## Minimum optical phonon frequency, maximum zone-centre phonon frequency without LO shift and volume per atom of crystals of space group I-4m2

The following table brings together 10 crystals of space group I-4m2, with minimum optical phonon frequency, maximum zone-centre phonon frequency without LO shift and volume per atom for each, as calculated with PET-MAD-S 1.6 in the program UPET 0.3.1.

```
crystal      min. optical phonon at Γ (cm⁻¹)  max. phonon at Γ, no LO shift (cm⁻¹)  volume per atom (Å³)
Al2GaN3                               220.28                                783.01                 10.75
TiSiN                                -380.65                                657.97                 11.23
TiMoN                                 197.44                                708.12                 11.97
HfTiO4                               -145.88                                675.54                 12.71
LaSc2AlN4                            -303.67                                632.55                 12.79
TiAlAgRu                              137.06                                310.96                 15.09
SiGe9                                  59.30                                383.03                 22.63
YSnSbS4                              -193.15                                263.00                 24.96
Ge5Pb                                  44.84                                264.50                 25.99
Sc2GeTe2Se2                           -97.01                                211.72                 26.76
```

Al2GaN3 has the smallest volume per atom in the table (10.75 Å³), and Sc2GeTe2Se2 the largest (26.76 Å³). As a rule, crystals with a higher maximum zone-centre phonon frequency without LO shift here have a smaller volume per atom, though the pattern is not without exceptions. Not every crystal follows suit. Although TiMoN exceeds TiSiN in maximum zone-centre phonon frequency without LO shift, with 708.12 cm⁻¹ against 657.97 cm⁻¹, its volume per atom of 11.97 Å³ is larger than that of TiSiN, which is 11.23 Å³. A mean volume per atom of 25.13 Å³ for the 3 crystals that contain germanium stands against 14.21 Å³ for all the others. In the table of phonon frequencies, a negative entry is the usual way of writing an imaginary frequency, and its presence tells us that the structure is not stable in this form.